The table lists the band gaps of 6 crystals of three elements, calculated with r2SCANh+D4 in the unnamed code. Before these calculations, the structures had been relaxed with PBEsol. Unlike the other columns, the mean atomic mass follows directly from the formula.

```
crystal   structure  band gap (eV)  mean atomic mass (u)
Mg5Zn3O8        R3m            4.0                  27.9
CdSO4        Pmn2_1            5.0                  34.7
Al3AsP2        Imm2            2.3                  36.3
GaInN2           Cm            1.5                  53.1
Ga3AsP2        Imm2            2.2                  57.7
In3AsP2        Imm2            1.2                  80.2
```

Crystals with a higher mean atomic mass tend to have a smaller band gap, though not in every case. CdSO4 has a higher mean atomic mass than Mg5Zn3O8 (34.7 u against 27.9 u). Its band gap, at 5.0 eV, is nevertheless larger than the 4.0 eV of Mg5Zn3O8.